The following table contains calculated density of states near the Fermi level, minimum optical phonon frequency and maximum zone-centre phonon frequency without LO shift for 18 crystals that contain arsenic. The calculations used r2SCAN as implemented in the unnamed code.

| crystal | structure | DOS within 0.2 eV of the Fermi level (states/eV per atom) | min. optical phonon at Γ (cm⁻¹) | max. phonon at Γ, no LO shift (cm⁻¹) |
|---|---|---|---|---|
| Ga2In2Bi3As | Pmm2 | 0.065 | 26 | 206.98 |
| LaPd2As2 | I4/mmm | 0.300 | 35 | 229.11 |
| Cu2AgAsSe4 | I-42m | 0.086 | 24 | 239.04 |
| CuGeAsTe | R3m | 0.266 | 49 | 246.40 |
| ZrAs | P6_3/mmc | 0.329 | 93 | 259.76 |
| TiAs | NiAs type | 0.775 | 191 | 269.50 |
| LaRu2As2 | I4/mmm | 0.486 | 89 | 276.79 |
| SrRu2As2 | I4/mmm | 0.330 | 93 | 279.29 |
| NiAs | NiAs type | 0.488 | 117 | 283.10 |
| AlSbAs2 | P-4m2 | 0.315 | 53 | 315.40 |
| AlAs | NiAs type | 0.155 | 163 | 405.94 |
| WSiAs | P4/nmm | 0.474 | 116 | 444.47 |
| Mo2AsN | P-6m2 | 0.519 | 176 | 445.95 |
| In2AsN | R3m | 0.162 | 54 | 485.72 |
| Ga2InAs2N | P3m1 | 0.124 | 45 | 523.23 |
| Cd2AsH | P4/mmm | 0.183 | -32 | 551.47 |
| GaInAs2N4 | P3m1 | 0.113 | 77 | 634.44 |
| InBAs2 | R3m | 0.049 | 64 | 634.48 |

The highest and lowest values of the density of states near the Fermi level are those of TiAs (0.775 states/eV per atom) and InBAs2 (0.049 states/eV per atom). A higher density of states near the Fermi level tends to accompany a higher minimum optical phonon frequency, though not in every case.

Although Cd2AsH has a higher density of states near the Fermi level than InBAs2 (0.183 states/eV per atom and 0.049 states/eV per atom), its minimum optical phonon frequency of -32 cm⁻¹ is lower than the 64 cm⁻¹ of InBAs2. In addition, LaPd2As2 has a higher density of states near the Fermi level than GaInAs2N4 (0.300 states/eV per atom and 0.113 states/eV per atom, respectively) but a lower minimum optical phonon frequency (35 cm⁻¹ and 77 cm⁻¹, respectively), which constitutes a further exception. For the 5 crystals that contain indium, the density of states near the Fermi level averages 0.103 states/eV per atom. The remaining crystals average 0.362 states/eV per atom.

Imaginary phonon frequencies are listed in the table as negative numbers. Their presence shows that the structure, as given, is not stable.